Band gap and effective hole mass calculated for crystals of four elements

The table below lists the band gap and effective hole mass of 14 crystals of four elements, all calculated with SCAN in VASP 6.6.1.

```
crystal	structure	band gap (eV)	hole mass (mₑ)
NaCNO	R3m	5.0	2.273
ZrSi4GeN8	F-43m	3.3	1.638
HfTiPb2O6	P4mm	2.8	0.538
NiWPb2O6	Fm-3m	2.3	0.682
Al3Ga2In3N8	Pm	1.5	0.518
Al6As3P2N	P31m	1.3	0.342
ScAl2GaN4	P4/mmm	1.2	0.354
YScInN3	I4mm	1.1	0.404
Al6Sb3As2P	P31m	0.7	0.261
AlBAsN	R3m	0.6	0.305
BaTiAl2O6	P4/mmm	0.6	1.879
ZrHfNi2Sn2	R3m	0.5	0.524
Sr6BiSbN2	Fm-3m	0.5	0.214
Sc2Au2GeSn	P-4m2	0.4	0.258
```

Of the crystals in the table, NaCNO had the largest band gap, at 5.0 eV, and Sc2Au2GeSn the smallest band gap, at 0.4 eV. The band gap and the effective hole mass mostly rose together: crystals with a larger band gap generally showed a larger effective hole mass. The tendency did not hold for Al3Ga2In3N8 and BaTiAl2O6. Although the band gap of Al3Ga2In3N8 was larger (1.5 eV, compared with 0.6 eV), its effective hole mass came out smaller (0.518 mₑ, compared with 1.879 mₑ). Al6As3P2N and ZrHfNi2Sn2 were a further exception: Al6As3P2N had the larger band gap of the two (1.3 eV against 0.5 eV), yet its effective hole mass was smaller than that of ZrHfNi2Sn2 (0.342 mₑ against 0.524 mₑ).